The table below lists the lattice parameter a, lattice parameter b and density of 7 crystals of space group P2_1/m that contain fluorine, calculated with PET-MAD-S 1.6 in UPET 0.3.1. The results say nothing about whether every crystal listed can be produced. Some of them are known only from calculations.

```json
[
  {"crystal": "NaMoO3F", "a (Å)": 6.474, "b (Å)": 3.681, "density (g/cm³)": 3.834},
  {"crystal": "Ba2BrClF2", "a (Å)": 7.392, "b (Å)": 4.456, "density (g/cm³)": 4.836},
  {"crystal": "Ba2HI2F", "a (Å)": 7.907, "b (Å)": 4.696, "density (g/cm³)": 5.216},
  {"crystal": "Ba2IBrF2", "a (Å)": 7.771, "b (Å)": 4.590, "density (g/cm³)": 5.250},
  {"crystal": "BaSrZn2N2F2", "a (Å)": 7.495, "b (Å)": 3.735, "density (g/cm³)": 5.758},
  {"crystal": "CaPbF4", "a (Å)": 6.227, "b (Å)": 3.800, "density (g/cm³)": 6.246},
  {"crystal": "Ba2Cd2BiAsF2", "a (Å)": 9.096, "b (Å)": 4.544, "density (g/cm³)": 6.782}
]
```

- The crystals Ba2Cd2BiAsF2 and CaPbF4 mark the two ends of the range in lattice parameter a, with 9.096 Å and 6.227 Å, respectively.
- The data suggest that lattice parameter b and lattice parameter a are linked, in the sense that a larger lattice parameter a is mostly found together with a larger lattice parameter b.
- A counterexample is provided by Ba2BrClF2 and BaSrZn2N2F2. The former has the larger lattice parameter b, 4.456 Å as opposed to 3.735 Å, but the smaller lattice parameter a, 7.392 Å as opposed to 7.495 Å.